Calculations with PET-OMat-S, run in UPET 0.3.1, supplied the transverse speed of sound, bulk modulus and volume per atom of the 12 crystals that contain magnesium collected in the table below.

```
crystal     structure  transverse speed of sound (km/s)  bulk modulus (GPa)  volume per atom (Å³)
Y2MgAu2Sn        P3m1                              1.62                64.3                23.908
MgCdS2          P-4m2                              2.33                53.8                24.577
YMg         CsCl type                              2.53                39.8                27.380
Mg4TiSiO8        P3m1                              3.96               105.4                11.250
MgZnTeSe          R3m                              2.06                42.6                28.431
MgZn2Se2S       P-3m1                              2.61                63.7                19.006
MgZn3C4N8          C2                              2.66                67.0                13.791
NaMgVO4          Cmcm                              3.66                82.3                12.442
Mg2TiGeO6          R3                              4.38               161.5                10.333
LiMg        CsCl type                              3.48                24.6                20.050
Mg2ZrSnS6          R3                              2.73                67.4                21.587
MgCd4Te4Se        R3m                              1.59                36.0                34.650
```

Broadly speaking, a larger volume per atom goes hand in hand with a lower transverse speed of sound in this table. YMg and Y2MgAu2Sn go against the tendency: YMg has the larger volume per atom of the two (27.380 Å³ against 23.908 Å³), while its transverse speed of sound is higher (2.53 km/s against 1.62 km/s). Taken as a group, the 3 crystals that contain oxygen reach an average transverse speed of sound of 4.00 km/s, whereas the rest average 2.40 km/s.